**Worked example: density and volume per atom for crystals with the half-Heusler structure that contain antimony**

Below are 9 crystals with the half-Heusler structure that contain antimony. Their density and volume per atom were computed at the PBEsol level with the unnamed code. Note on the mass column: it comes from the formula alone, not from the calculations.

```
crystal	density (g/cm³)	volume per atom (Å³)	mean atomic mass (u)
TiNiSb	7.5	16.9	76
MnNiSb	7.9	16.4	78
ZrCoSb	8.3	18.2	91
MnPdSb	8.2	19.1	94
NiSnSb	8.1	20.5	100
DyNiSb	9.3	20.5	114
HoNiSb	9.3	20.5	115
MnPtSb	10.7	19.3	124
GdPtSb	11.1	23.6	158
```

A tendency appears when we sort by the volume per atom. As the volume per atom becomes larger, the mean atomic mass mostly becomes higher. NiSnSb and MnPtSb run against this tendency. Although NiSnSb has the larger volume per atom (20.5 Å³, compared with 19.3 Å³ for MnPtSb), its mean atomic mass of 100 u is lower than the 124 u of MnPtSb. Take MnNiSb 16.4 Å³, MnPdSb 19.1 Å³, MnPtSb 19.3 Å³. From one member to the next, a single element is replaced by the one below it in its group. Each step increases the volume per atom. The volume per atom ranges from 16.4 Å³ for MnNiSb to 23.6 Å³ for GdPtSb. So GdPtSb has the largest value, and MnNiSb has the smallest.